**Data for crystals that contain lead: density and volume per atom**

The 14 crystals that contain lead below are listed with their density and volume per atom, computed by PBEsol in GPAW. The column of mean atomic mass is obtained directly from the composition.

```
crystal,structure,mean atomic mass (u),density (g/cm³),volume per atom (Å³)
MgPbS2,P4/mmm,73.91,5.54,22.2
MgSnPb,Fmmm,116.74,7.54,25.7
BaMg2PbSb,Pmm2,102.98,5.80,29.5
SnPb,P2/c,162.95,9.38,28.9
Si5PbC6,P3m1,34.97,5.04,11.5
HgPbSeS,Pmm2,129.71,6.79,31.7
SiGeSnPb2C3,P1,83.73,7.79,17.8
KLaHfPbO6,F-43m,65.97,7.67,14.3
BeCd2PbSe4,Pmm2,94.61,5.97,26.3
ZrPb3O5,I4/mcm,88.09,9.14,16.0
PbS2,I4/mcm,90.44,6.57,22.8
GaPbBiTe4,I-4m2,142.33,7.14,33.1
PbF2,P4_12_12,81.73,7.66,17.7
SiGe10Pb,P1,80.13,6.27,21.2
```

Extremes of volume per atom: maximum 33.1 Å³ (GaPbBiTe4), minimum 11.5 Å³ (Si5PbC6). A higher mean atomic mass mostly goes with a larger volume per atom in these crystals. Counter to this, ZrPb3O5 combines a higher mean atomic mass than MgPbS2 (88.09 u against 73.91 u) with a smaller volume per atom (16.0 Å³ against 22.2 Å³). Within the table, the 3 crystals that contain silicon show a mean volume per atom of 16.8 Å³, compared with 24.4 Å³ for those that do not.